### Table of maximum atomic spin moment and density of states near the Fermi level for films that contain iron

Below are r2SCAN+rVV10 values of maximum atomic spin moment and density of states near the Fermi level for 18 films that contain iron, all calculated with VASP 6.6.1. All calculations used structures relaxed beforehand with PBEsol.

| crystal | crystal structure | film | max. spin moment of an atom (μB) | DOS within 0.2 eV of the Fermi level (states/eV per atom) |
|---|---|---|---|---|
| FeB4(010) | Pnnm | 13.2 Å | 0.984 | 0.196 |
| FePdSi4(11-20) | R-3m | 3.8 Å | 1.617 | 0.428 |
| Fe3RuSi4(001) | – | 9 Å, Ru at the surface | 1.623 | 0.624 |
| FeTe2(010) | – | 9 Å, Te at the surface | 2.153 | 0.351 |
| FeSb2(010) | Pnnm | 6.4 Å | 2.208 | 0.560 |
| Fe3Te4Se2(010) | – | 9 Å, Se at the surface | 2.460 | 0.562 |
| LiFe6Ge4(0001) | R-3m | 19.1 Å | 2.531 | 0.458 |
| Fe2B(101) | I4/mcm | 6.4 Å | 2.801 | 0.408 |
| Fe3CoNi(001) | – | 13 Å, Co at the surface | 2.818 | 0.705 |
| Fe3Ni2(001) | – | 13 Å, Ni at the surface | 2.881 | 0.748 |
| FeRu(001) | Fd-3m | 3.7 Å | 2.953 | 1.176 |
| Fe3NiPt(001) | – | 13 Å, Pt at the surface | 3.044 | 0.602 |
| Fe3NiPd(001) | – | 13 Å, Pd at the surface | 3.050 | 0.609 |
| MnAlFe2(110) | Heusler | 7.9 Å | 3.105 | 0.801 |
| MnFe2Co2(001) | Immm | 12.3 Å | 3.118 | 0.774 |
| FePd(10-10) | NiAs type | 7.0 Å | 3.192 | 0.740 |
| Fe2PdPt(100) | I4/mmm | 3.8 Å | 3.323 | 0.722 |
| MnFeCoNi(110) | Pmm2 | 4.0 Å | 3.887 | 0.702 |

The largest maximum atomic spin moment in the table belongs to MnFeCoNi(110) (3.887 μB), the smallest maximum atomic spin moment to FeB4(010) (0.984 μB). In most cases, the higher the density of states near the Fermi level, the larger the maximum atomic spin moment. The trend does not hold for FeRu(001) and MnFeCoNi(110), among others: FeRu(001) has the higher density of states near the Fermi level of the two (1.176 states/eV per atom against 0.702 states/eV per atom) but a smaller maximum atomic spin moment (2.953 μB against 3.887 μB). The comparison of Fe3RuSi4(001) with Fe2B(101) also runs against the tendency. Fe3RuSi4(001) has a higher density of states near the Fermi level, 0.624 states/eV per atom compared with 0.408 states/eV per atom, while its maximum atomic spin moment, 1.623 μB, is smaller than that of Fe2B(101), 2.801 μB. Averaged over the 3 crystals that contain manganese, the maximum atomic spin moment is 3.370 μB, against 2.509 μB for the rest.